Net spin moment per atom, mean nearest-neighbour distance, work function and surface energy in films that contain palladium, calculated values

The net spin moment per atom, mean nearest-neighbour distance, work function and surface energy of 11 films that contain palladium are given below. Each value is a calculated result. The calculations used PBEsol in the unnamed plane-wave code.

| crystal | crystal structure | film | net moment per atom (μB) | mean nearest-neighbour distance (Å) | work function (eV) | surface energy (J/m²) |
|---|---|---|---|---|---|---|
| Ni4PdPt2(11-20) | R3m | 5.3 Å | 0.58 | 2.426 | 4.97 | 2.3 |
| Mn2NiPd(110) | P4/mmm | 8.1 Å | 2.18 | 2.479 | 4.63 | 1.9 |
| MnPdGe(10-10) | P-62m | 4.1 Å | 1.32 | 2.542 | 4.51 | 1.5 |
| MnCoNiPd(110) | Pmm2 | 6.3 Å | 1.63 | 2.442 | 4.87 | 2.0 |
| Co4Pd3(100) | C2/m | 5.2 Å | 1.22 | 2.464 | 4.77 | 2.3 |
| Co2Pd4Si3(010) | Amm2 | 5.2 Å | 0.17 | 2.321 | 4.84 | 2.2 |
| CoPd(11-20) | WC type | 5.3 Å | 1.13 | 2.397 | 4.65 | 2.1 |
| LiMnPd2(110) | Heusler | 4.3 Å | 1.16 | 2.598 | 4.22 | 1.4 |
| FePd(10-10) | R-3m | 6.2 Å | 1.65 | 2.511 | 4.68 | 2.0 |
| Ni3Pd(110) | Pmmm | 4.1 Å | 0.62 | 2.429 | 5.18 | 2.0 |
| CoNiPd(11-20) | P3m1 | 7.8 Å | 0.96 | 2.398 | 4.64 | 2.2 |

Crystals with a larger net spin moment per atom mostly have a larger mean nearest-neighbour distance as well. This is a tendency, not a strict rule. Mn2NiPd(110) and LiMnPd2(110) go against this tendency. Mn2NiPd(110) has the larger net spin moment per atom, 2.18 μB against 1.16 μB. Yet its mean nearest-neighbour distance is smaller, 2.479 Å against 2.598 Å. 4 crystals contain manganese. Their mean net spin moment per atom is 1.57 μB. The mean for the others is 0.90 μB.